This table holds calculated change in volume per atom and distance to the site's neighbours for 14 bromine-doped crystals. The calculations used PBE+D3(BJ) and were run in VASP.

```
crystal	crystal structure	defect	change in volume (%)	mean distance to neighbours (Å)
NbSnS4	P-3m1	Br-doped, cell of 24 atoms	3.33	2.794
Bi3Te2Se	P3m1	Br-doped, cell of 36 atoms	1.55	3.098
TiSnSe4	P-3m1	Br-doped, cell of 24 atoms	1.42	2.720
TaMoTe2S2	P-6m2	Br-doped, cell of 24 atoms	1.26	2.626
ZrHf3Se2S6	Cm	Br-doped, cell of 24 atoms	0.37	2.767
BiTe	P-3m1	Br-doped, cell of 36 atoms	0.34	3.130
Sb4Te5S	P1	Br-doped, cell of 30 atoms	0.21	3.043
W3MoSeS7	P3m1	Br-doped, cell of 48 atoms	0.09	2.637
Mo2TeSe3	P3m1	Br-doped, cell of 24 atoms	0.08	2.628
Sb2Te3	R-3m	Br-doped, cell of 35 atoms	0.07	3.085
WMo3Te2Se6	P3m1	Br-doped, cell of 36 atoms	-0.72	2.612
MgI2	CdI2 type	Br-doped, cell of 27 atoms	-0.90	2.722
SbSI	Pnma	Br-doped, cell of 24 atoms	-1.03	2.949
Te	P3_121	Br-doped, cell of 27 atoms	-1.20	3.020
```

The largest change in volume per atom is found for Br-doped NbSnS4, with 3.33 %. The smallest is found for Br-doped Te, with -1.20 %. In this table the distance to the site's neighbours and the change in volume per atom show no clear relation. Br-doped TiSnSe4 and Br-doped MgI2 have nearly the same distance to the site's neighbours, 2.720 Å and 2.722 Å. Their changes in volume per atom differ clearly: 1.42 % against -0.90 %.